We calculated the formation energy and mean nearest-neighbour distance of 12 crystals that contain copper with PBE, using VASP, and collected the results in the table below.

\begin{tabular}{lrrr}
\hline
crystal & structure & formation energy (eV/atom) & mean nearest-neighbour distance (Å) \\
\hline
Ga2Cu9Au & P3m1 & 0.032 & 2.5798 \\
Ni3Cu2AgGe2 & Pmm2 & -0.032 & 2.5323 \\
CuAu5 & R32 & 0.002 & 2.8661 \\
Al9CuAg2 & P4/mmm & 0.009 & 2.8139 \\
Al2Cu2TeSe3 & C2 & -0.547 & 2.4585 \\
CuAgO & half-Heusler & 0.213 & 2.3838 \\
Al5Cu5Ru2 & R3 & -0.199 & 2.5400 \\
ZnAlCuBi2 & Pmmm & 0.285 & 2.7630 \\
In8CoCuPd2 & P422 & -0.175 & 2.7776 \\
LiCuSi & P-62m & -0.109 & 2.4715 \\
Cu6PtRh & P-6m2 & -0.030 & 2.6024 \\
Co3Ni2Cu & P-3m1 & 0.014 & 2.4836 \\
\hline
\end{tabular}

The values gave no indication of a clear link between the mean nearest-neighbour distance and the formation energy.